# Table of density and volume per atom for crystals that contain phosphorus

Here are 10 crystals that contain phosphorus with their density and volume per atom, calculated with SevenNet-0 using SevenNet. As for the mean atomic mass, that is taken from the formula rather than calculated.

```
crystal	mean atomic mass (u)	density (g/cm³)	volume per atom (Å³)
Mn2AsP (Pmc2_1)	53.94	6.9	13.0
CuGeP2 (I-42d)	49.53	4.2	19.4
GaAlP2 (P-4m2)	39.66	3.2	20.9
Ga2InP3 (P3m1)	57.86	4.2	22.6
Zn2PBr (P-6m2)	60.41	4.4	22.7
Ga2In2SbP3 (Pm)	72.97	4.8	25.3
Ga3Sb2P (I-4m2)	80.61	5.1	26.4
In5As3P2 (R3m)	86.08	5.1	28.2
Ga3In3Sb3AsP2 (Pm)	87.98	5.1	28.6
AlInBiP (R3m)	95.44	5.3	30.1
```

Looking at volume per atom, AlInBiP comes out highest at 30.1 Å³ and Mn2AsP lowest at 13.0 Å³. Broadly speaking, a crystal with a higher mean atomic mass also has a larger volume per atom, but the pattern is not strict. Mn2AsP doesn't follow this. Its mean atomic mass is higher than that of GaAlP2 (53.94 u against 39.66 u), yet its volume per atom, 13.0 Å³, is smaller than the 20.9 Å³ of GaAlP2.